In this section we compare 14 crystals that contain arsenic. With PET-MAD-S 1.6 in UPET, we calculate their bulk modulus and Young's modulus, which the table lists.

| crystal | bulk modulus (GPa) | Young's modulus (GPa) |
|---|---|---|
| GaAl3As4 (Pm-3m) | 86 | 116 |
| Ga3AlAs4 (Pm-3m) | 83 | 100 |
| Ga10SbAs2P7 (Pm) | 71 | 111 |
| Ga4As3P (Amm2) | 66 | 105 |
| Al5GaIn2As8 (I-4m2) | 64 | 89 |
| MgCdSi2As4 (I-4) | 62 | 83 |
| Ga5Sb2AsP2 (Pm) | 61 | 95 |
| Al3GaSb2As2 (Cmm2) | 58 | 84 |
| Al2In8Sb3AsP6 (Pm) | 58 | 70 |
| AlGa2Sb2As (C222_1) | 55 | 82 |
| Al4Ga2Sb5As (Cm) | 53 | 75 |
| KYCdAs2 (Cmc2_1) | 47 | 62 |
| Cu3AsSe4 (Pc) | 43 | 37 |
| HfTl2As2S6 (P-3) | 31 | 38 |

The bulk modulus and the Young's modulus mostly rise together: a higher bulk modulus usually comes with a higher Young's modulus. Compared with AlGa2Sb2As, Al2In8Sb3AsP6 goes against the trend. It has a higher bulk modulus, 58 GPa instead of 55 GPa, and still its Young's modulus of 70 GPa is lower than the 82 GPa of AlGa2Sb2As. The Young's modulus ranges from 37 GPa for Cu3AsSe4 up to 116 GPa for GaAl3As4. The mean Young's modulus is 95 GPa for the 9 crystals that contain gallium, compared with 58 GPa for the rest of the table. Calculations of this kind do not show whether all of these crystals can be made, and some of them exist only on paper.